The density and mean nearest-neighbour distance of 17 crystals of four elements are shown below. They were computed with SIESTA 5.4.2 at the PBEsol level. The mean atomic mass depends only on the formula. The calculations do not affect it.

| crystal | mean atomic mass (u) | density (g/cm³) | mean nearest-neighbour distance (Å) |
|---|---|---|---|
| Li2Ta2PbO7 (I4/mmm) | 57.91 | 8.10 | 2.0375 |
| Cd8Te4Se3S (P3m1) | 104.92 | 5.76 | 2.6337 |
| Cu4AgAu3Sn4 (Amm2) | 118.98 | 11.00 | 2.6774 |
| Ba2ZrTiO6 (P4mm) | 50.97 | 6.15 | 2.1378 |
| NaLaZr2O6 (P4/mmm) | 44.03 | 5.31 | 2.2081 |
| HfTaNb2N4 (P2/m) | 75.16 | 11.60 | 2.1921 |
| Sc3AlGa4P8 (Fmm2) | 43.03 | 3.20 | 2.4119 |
| W2MoSi5Ge (C2) | 75.19 | 9.15 | 2.5664 |
| RbKAl2F8 (Cmmm) | 27.54 | 3.40 | 1.9833 |
| V4AsPC2 (P-3m1) | 41.71 | 6.13 | 2.1591 |
| TaSi3Ge3C (Cm) | 61.89 | 5.51 | 2.1174 |
| SrTiGa2Pt2 (Imm2) | 110.85 | 9.60 | 2.6571 |
| Si6Ge2PbC5 (R3m) | 41.50 | 4.76 | 2.0391 |
| La2InAgSb4 (P-4m2) | 123.44 | 7.60 | 3.1314 |
| GaAgSO (P3m1) | 56.41 | 5.68 | 2.1564 |
| AlInCu2O4 (P-3m1) | 41.61 | 5.80 | 1.9021 |
| Nb4Zn3In6Si3 (Pmm2) | 83.81 | 7.97 | 2.7371 |

The mean nearest-neighbour distance of La2InAgSb4 is 3.1314 Å. This is the largest value in the table. The mean nearest-neighbour distance of AlInCu2O4 is the smallest, at 1.9021 Å. The mean nearest-neighbour distance and the mean atomic mass tend to rise together. A larger mean nearest-neighbour distance usually goes with a higher mean atomic mass. The tendency does not hold for Sc3AlGa4P8 and TaSi3Ge3C. The mean nearest-neighbour distance of Sc3AlGa4P8 is larger: 2.4119 Å against 2.1174 Å. But its mean atomic mass is lower: 43.03 u against 61.89 u. Not every crystal listed here is known to be possible to make. Calculations of this kind cannot decide this, and some of the crystals exist only on paper.